# The formation energy, volume per atom and band gap of crystals that contain arsenic

The table below gives the formation energy, volume per atom and band gap of 9 crystals that contain arsenic, calculated with PBEsol in the unnamed code. Unlike the other values, the mean atomic mass is fixed by the formula and was not calculated.

| crystal | structure | mean atomic mass (u) | formation energy (eV/atom) | volume per atom (Å³) | band gap (eV) |
|---|---|---|---|---|---|
| Al2In4As3P3 | Cm | 69 | -0.288 | 24.87 | 0.69 |
| Ga3InSb2As2 | P3m1 | 90 | -0.155 | 26.97 | 0.00 |
| NbAsS4 | I-4 | 49 | -0.343 | 25.75 | 0.32 |
| B6AsN5 | Cm | 17 | -0.653 | 7.02 | 0.30 |
| Ga2In4As3P3 | Cm | 76 | -0.231 | 24.83 | 0.17 |
| In4SbAs2P | P3m1 | 95 | -0.131 | 28.99 | 0.00 |
| Nb3As | Pm-3n | 88 | -0.421 | 16.41 | 0.00 |
| Ga2AgAsSe2 | I-4m2 | 80 | -0.357 | 23.83 | 0.00 |
| Ga2AsP | R3m | 61 | -0.352 | 21.35 | 0.95 |

Crystals with a higher mean atomic mass tend to have a smaller band gap. The tendency does not hold for Al2In4As3P3 and B6AsN5. Here the crystal with the higher mean atomic mass, Al2In4As3P3 (69 u against 17 u), has the larger band gap (0.69 eV against 0.30 eV). Measured band gaps are usually larger than those calculated with PBEsol. It should be borne in mind that calculations such as these do not establish whether the crystals can be made. Several exist only on paper.